## Maximum atomic spin moment, formation energy and volume per atom for a set of crystals that contain lanthanum

Using VASP 6.6.1 with PBE, we calculated the maximum atomic spin moment, formation energy and volume per atom of 7 crystals that contain lanthanum. Here are the numbers. The mean atomic mass needs no calculation of this kind, since the formula fixes it.

| crystal | max. spin moment of an atom (μB) | formation energy (eV/atom) | mean atomic mass (u) | volume per atom (Å³) |
|---|---|---|---|---|
| La5Mn3In2 (I2_13) | 3.05 | 0.02 | 108.9 | 27.69 |
| LaMn4Sn2 (I4/mcm) | 1.67 | 0.00 | 85.2 | 18.29 |
| La6Zn4Co12Pd (Im-3m) | 1.02 | -0.08 | 83.0 | 17.29 |
| LaGaCo2 (Pnma) | 0.00 | -0.21 | 81.6 | 17.82 |
| La2Fe3Ge5 (Ibam) | 2.08 | -0.46 | 80.9 | 17.93 |
| LaGaNi (P2_1/c) | 0.00 | -0.59 | 89.1 | 20.92 |
| LaGdCuO4 (I4mm) | 6.77 | -2.65 | 60.5 | 13.83 |

The largest volume per atom in the table belongs to La5Mn3In2 (27.69 Å³), and the smallest to LaGdCuO4 (13.83 Å³). As a rule of thumb for this table, the higher the mean atomic mass, the larger the volume per atom, although the trend is not strict. One exception is La6Zn4Co12Pd compared with La2Fe3Ge5: La6Zn4Co12Pd has the higher mean atomic mass of the two (83.0 u against 80.9 u), yet its volume per atom is smaller (17.29 Å³ against 17.93 Å³).